# Calculated band gap and volume per atom for crystals of space group P4mm

For 14 crystals of space group P4mm, we calculated the band gap and volume per atom with vdW-DF-C09 in SIESTA 5.4.2, and the results are collected below. The mean atomic mass was worked out from the formula of each crystal, not from the calculations.

| crystal | band gap (eV) | volume per atom (Å³) | mean atomic mass (u) |
|---|---|---|---|
| NaSr2SiI | 0.000 | 40.093 | 70.64 |
| MgTiSe3 | 0.284 | 27.142 | 61.82 |
| ZnSn5O6 | 0.353 | 16.977 | 62.91 |
| MgTiS3 | 0.536 | 23.192 | 33.67 |
| GeSnO2 | 0.552 | 15.789 | 55.83 |
| Na2Mg2SbP | 0.820 | 24.216 | 41.22 |
| Rb2Mg2SbP | 1.078 | 29.632 | 62.05 |
| K2Mg2SbP | 1.176 | 27.817 | 46.59 |
| K2TaNbO6 | 1.453 | 12.723 | 44.80 |
| TiSnPb2O6 | 1.680 | 13.311 | 67.70 |
| BaTiO3 | 1.792 | 12.748 | 46.64 |
| MgPbO2 | 1.843 | 16.915 | 65.88 |
| Ba2ZrTiO6 | 2.337 | 13.779 | 50.97 |
| MgTiO3 | 2.666 | 12.067 | 24.03 |

Of all the entries, MgTiO3 comes out with the largest band gap (2.666 eV) and NaSr2SiI with the smallest band gap (0.000 eV). The band gap and the volume per atom run roughly against each other in this table, in that a larger band gap usually comes with a smaller volume per atom. Comparing Rb2Mg2SbP and ZnSn5O6 shows an exception. The band gap is larger for Rb2Mg2SbP (1.078 eV) than for ZnSn5O6 (0.353 eV). The volume per atom, however, is larger for Rb2Mg2SbP (29.632 Å³) than for ZnSn5O6 (16.977 Å³). The mean band gap is 1.585 eV for the 8 crystals that contain oxygen and 0.649 eV for all the others.